### Crystals of four elements: volume per atom, density and degree of spin polarisation near the Fermi level from calculation

We calculated the volume per atom, density and degree of spin polarisation near the Fermi level of 10 crystals of four elements using PBEsol as implemented in VASP 6.6.1. The table below collects the values. The average atomic mass came from the formula alone, not from the calculations.

| crystal | structure | mean atomic mass (u) | volume per atom (Å³) | density (g/cm³) | degree of spin polarisation (%) |
|---|---|---|---|---|---|
| ScTi2FeO6 | R3 | 29.3 | 10.5 | 4.6 | 99 |
| La2VCrO6 | R-3 | 47.7 | 11.6 | 6.8 | 98 |
| AlFeNiRh | Pmmm | 61.1 | 12.3 | 8.2 | 69 |
| CoNi2Ir3Si3 | I-4m2 | 93.0 | 13.8 | 11.2 | 27 |
| NaScMn4As4 | C2/m | 58.7 | 15.5 | 6.3 | 25 |
| La2NbCoS6 | P4/mmm | 62.2 | 19.4 | 5.3 | 16 |
| SrCaRu2O6 | Fm-3m | 42.6 | 11.8 | 6.0 | 9 |
| Al5CoNi3Cu | P4mm | 43.3 | 11.9 | 6.1 | 8 |
| TiSnPbC | P3m1 | 96.4 | 20.4 | 7.8 | 5 |
| Sr2FeMoS6 | Fm-3m | 51.9 | 20.2 | 4.3 | 1 |

Among these crystals, ScTi2FeO6 had the highest degree of spin polarisation near the Fermi level, at 99 %, and Sr2FeMoS6 the lowest, at 1 %. Crystals with a higher degree of spin polarisation near the Fermi level mostly had a smaller volume per atom. A counterexample came from CoNi2Ir3Si3 and SrCaRu2O6: with 27 % the degree of spin polarisation near the Fermi level of CoNi2Ir3Si3 was higher than the 9 % of SrCaRu2O6, but its volume per atom of 13.8 Å³ was larger than 11.8 Å³.